Calculated density and net spin moment per atom are given for 9 crystals of space group Cmmm. The calculations were done with LDA in VASP.

```json
[
  {"crystal": "VCrO4", "density (g/cm³)": 5.0, "net moment per atom (μB)": 0.48},
  {"crystal": "MnMoO4", "density (g/cm³)": 6.1, "net moment per atom (μB)": 0.37},
  {"crystal": "InMoO4", "density (g/cm³)": 6.5, "net moment per atom (μB)": 0.16},
  {"crystal": "Hf2VWO8", "density (g/cm³)": 8.8, "net moment per atom (μB)": 0.21},
  {"crystal": "Fe2Co", "density (g/cm³)": 8.9, "net moment per atom (μB)": 2.17},
  {"crystal": "Hf2WMoO8", "density (g/cm³)": 9.1, "net moment per atom (μB)": 0.16},
  {"crystal": "CoCu", "density (g/cm³)": 9.6, "net moment per atom (μB)": 0.69},
  {"crystal": "FeRh", "density (g/cm³)": 10.6, "net moment per atom (μB)": 1.47},
  {"crystal": "YNi2Pt3", "density (g/cm³)": 14.1, "net moment per atom (μB)": 0.00}
]
```

The net spin moment per atom ranges from 0.00 μB for YNi2Pt3 to 2.17 μB for Fe2Co. In this table, no clear relation is seen between density and net spin moment per atom. Hf2VWO8 and Fe2Co have nearly the same density: 8.8 g/cm³ and 8.9 g/cm³. Their net spin moment per atom differs clearly, 0.21 μB against 2.17 μB. Slightly smaller volumes than measured are usually obtained with LDA. Densities are accordingly slightly too high.